## Crystals of space group P-6m2, calculated density of states near the Fermi level and maximum atomic spin moment

Below are the density of states near the Fermi level and maximum atomic spin moment of 19 crystals of space group P-6m2, as calculated using r2SCAN in the unnamed code. Mean atomic masses are taken from the formulae rather than from the calculations.

```
crystal     DOS within 0.2 eV of the Fermi level (states/eV per atom)  max. spin moment of an atom (μB)  mean atomic mass (u)
EuAlGe                                                           0.92                              6.86                    84
Mn3Fe3Sn2                                                        0.57                              3.66                    71
Fe3Mo3Sn2                                                        0.40                              2.76                    87
Fe3Ge2                                                           0.49                              2.73                    63
Cr3Fe3Sn2                                                        0.45                              2.69                    70
V3Fe3Sn2                                                         0.73                              2.56                    70
Ti3CrN4                                                          0.45                              2.42                    31
Co3Cu5                                                           0.57                              1.87                    62
Co2Pt2GePb                                                       0.46                              1.87                   131
Ca3VAs2C                                                         0.51                              1.82                    48
Co2Pt2SiGe                                                       0.34                              1.67                   101
Co2Pd2SiGe                                                       0.38                              1.66                    72
Co3Ge2                                                           0.97                              1.37                    64
VTl2CS                                                           0.11                              1.13                   101
CoPdRu2Si2                                                       0.79                              1.09                    71
NiAu2Pt                                                          0.71                              0.84                   162
Ca3TiAs2C                                                        0.97                              0.61                    47
TiTaCN                                                           0.49                              0.56                    64
Ti2Ta3N5                                                         0.21                              0.55                    71
```

The maximum atomic spin moment and the density of states near the Fermi level do not appear to be related in any consistent way here.

The calculations do not indicate which of these crystals can be made. Some have so far been described only on paper.